For 10 crystals that contain oxygen, the density and volume per atom listed here come from calculations with PBE, carried out in the unnamed plane-wave code. The mean atomic mass does not come from the calculations at all but simply from the composition in the formula.

| crystal | density (g/cm³) | volume per atom (Å³) | mean atomic mass (u) |
|---|---|---|---|
| AlO2 (P1) | 2.95 | 11.1 | 20 |
| GdO4 (R-3m) | 6.56 | 11.2 | 44 |
| Te4O (P-43m) | 7.07 | 24.7 | 105 |
| HfTeO4 (P6/mmm) | 6.08 | 16.8 | 62 |
| SiO2 (P4_32_12) | 2.18 | 15.3 | 20 |
| Cr3BiO4 (P-43m) | 4.31 | 20.7 | 54 |
| Sr2HfO2 (P4/mmm) | 4.60 | 27.9 | 77 |
| Ga2O3 (corundum) | 6.19 | 10.1 | 37 |
| ZrSi2O6 (P-3m1) | 4.89 | 9.2 | 27 |
| SnPbO2 (P4mm) | 7.30 | 20.4 | 89 |

The largest volume per atom in the table belongs to Sr2HfO2, at 27.9 Å³, while ZrSi2O6 sits at the other end with 9.2 Å³. Broadly speaking, a higher mean atomic mass goes hand in hand with a larger volume per atom in this table. Ga2O3 and SiO2 go against the tendency: Ga2O3 has the higher mean atomic mass of the two (37 u against 20 u), while its volume per atom is smaller (10.1 Å³ against 15.3 Å³).